# Crystals that contain silicon, calculated net spin moment per atom and density of states near the Fermi level

The table lists net spin moment per atom and density of states near the Fermi level for 8 crystals that contain silicon, calculated with LAK in VASP. The crystal structures had been relaxed with PBEsol before these calculations. These calculations do not show whether all of these crystals can be made. Some exist only on paper.

```
crystal      structure  net moment per atom (μB)  DOS within 0.2 eV of the Fermi level (states/eV per atom)
SmMn2Si2        I4/mmm                     2.006                                                       0.83
Co2Ru2Si3Ge         Pm                     0.254                                                       0.41
Hf2CoNi3Si4       C222                     0.150                                                       0.39
LaMnCoSi2        I-4m2                     0.674                                                       0.54
Ti3Co3SiGe2      P-62m                     0.346                                                       0.46
VNiSiGe         Pmn2_1                     0.260                                                       0.30
NbMnSi           P-62m                     0.937                                                       0.65
LaMn2Si2        I4/mmm                     0.876                                                       0.59
```

Where the density of states near the Fermi level is higher, the net spin moment per atom is mostly larger as well. Co2Ru2Si3Ge is an exception: its density of states near the Fermi level is higher than that of VNiSiGe (0.41 states/eV per atom against 0.30 states/eV per atom), yet its net spin moment per atom is smaller (0.254 μB against 0.260 μB). For the 4 crystals that contain manganese, the density of states near the Fermi level averages 0.65 states/eV per atom. The remaining crystals average 0.39 states/eV per atom. The highest density of states near the Fermi level belongs to SmMn2Si2, at 0.83 states/eV per atom. The lowest density of states near the Fermi level belongs to VNiSiGe, at 0.30 states/eV per atom.